We calculated the effective hole mass and minimum direct gap of 7 crystals that contain titanium with r2SCAN, using VASP, and the results are collected in the following table. These calculations were performed on structures relaxed earlier with LDA. The mean atomic mass listed in the table follows from the composition and requires no calculation.

| crystal | hole mass (mₑ) | minimum direct gap (eV) | mean atomic mass (u) |
|---|---|---|---|
| TiPbBi2O6 (R3) | 0.9 | 2.6 | 77 |
| HfTiPb2O6 (P4/m) | 0.4 | 2.5 | 74 |
| SrTiSnPbO6 (I-4) | 1.3 | 3.4 | 56 |
| Ti2SnPbO6 (P4/mmm) | 0.4 | 1.5 | 52 |
| ZrTiSn2S2O4 (I4mm) | 0.4 | 1.3 | 50 |
| Sr2HfTiO6 (P4/m) | 1.2 | 3.2 | 50 |
| ZrTiCd2S2O4 (I4mm) | 1.0 | 1.5 | 49 |

The data suggest that the effective hole mass is generally larger in crystals whose minimum direct gap is larger. Not all crystals follow this pattern. The minimum direct gap is larger for HfTiPb2O6 (2.5 eV) than for ZrTiCd2S2O4 (1.5 eV), whereas the effective hole mass of HfTiPb2O6 (0.4 mₑ) is smaller than that of ZrTiCd2S2O4 (1.0 mₑ).

Some of the crystals considered here exist only on paper, and calculations of this type cannot show whether all of them can be made.